For 17 crystals of space group Cm, the table lists band gaps as calculated at the revPBE level in GPAW. The crystal structures were relaxed beforehand with PBE. The mean atomic mass is not a calculated result but follows directly from the formula.

| crystal | band gap (eV) | mean atomic mass (u) |
|---|---|---|
| Sc2Al3BN6 | 2.230 | 22.14 |
| Sc3AlO6 | 3.753 | 25.78 |
| Al2GaP3 | 1.753 | 36.10 |
| GeC | 0.000 | 42.32 |
| Al4Sb2AsP | 1.006 | 57.17 |
| ZnCdSn4O6 | 1.022 | 62.39 |
| CdSn2O3 | 0.918 | 66.30 |
| AlIn3As2P2 | 0.453 | 72.90 |
| Ge3TeSeS | 0.590 | 76.09 |
| In6SbAsP4 | 0.000 | 84.12 |
| K8Ag2Au2BiSb3 | 1.128 | 93.55 |
| AlIn2Sb2As | 0.000 | 95.84 |
| Sc2Ge2Te5 | 0.842 | 97.02 |
| Ga2Ge2Te5 | 0.000 | 102.52 |
| Sc2Sn2Te5 | 0.658 | 107.26 |
| TiMoSnTe6 | 0.000 | 114.24 |
| Ta5NbW6 | 0.000 | 175.06 |

Where the mean atomic mass is higher, the band gap tends to be smaller. The tendency does not hold for K8Ag2Au2BiSb3 and GeC. Although K8Ag2Au2BiSb3 has the higher mean atomic mass, 93.55 u compared with 42.32 u, its band gap of 1.128 eV is larger than the 0.000 eV of GeC. Sc2Sn2Te5 and In6SbAsP4 likewise go against the tendency. Although Sc2Sn2Te5 has the higher mean atomic mass of the two, at 107.26 u versus 84.12 u for In6SbAsP4, its band gap of 0.658 eV is larger than that of In6SbAsP4, which is 0.000 eV. Taking only the 4 crystals that contain scandium, the mean band gap is 1.871 eV, compared with 0.528 eV for all other entries.